Table of minimum optical phonon frequency and volume per atom for crystals that contain caesium

The table lists minimum optical phonon frequency and volume per atom for 8 crystals that contain caesium, calculated with r2SCAN in VASP 6.6.1.

```
crystal          structure  min. optical phonon at Γ (cm⁻¹)  volume per atom (Å³)
Cs2PdF6              Fm-3m                             64.9                20.149
CsCd4P3             P4/mmm                             40.6                26.396
CsYSe2                R-3m                             57.4                32.643
CsGeI2Br              Pmmm                           −118.4                39.395
CsCaF3    cubic perovskite                             95.5                18.485
CsMg4P3             P4/mmm                             44.6                25.171
CsAlC2O6               R-3                             72.8                13.135
Cs4CdAsP               R3m                             27.7                47.149
```

The volume per atom ranges from 13.135 Å³ for CsAlC2O6 to 47.149 Å³ for Cs4CdAsP. Where the volume per atom is larger, the minimum optical phonon frequency is usually lower. CsYSe2 and CsCd4P3 go against this: CsYSe2 has the larger volume per atom (32.643 Å³ against 26.396 Å³), yet its minimum optical phonon frequency is higher, 57.4 cm⁻¹ against 40.6 cm⁻¹. Phonon table: negative frequencies stand for imaginary ones. Where they appear, the structure is not stable in this arrangement.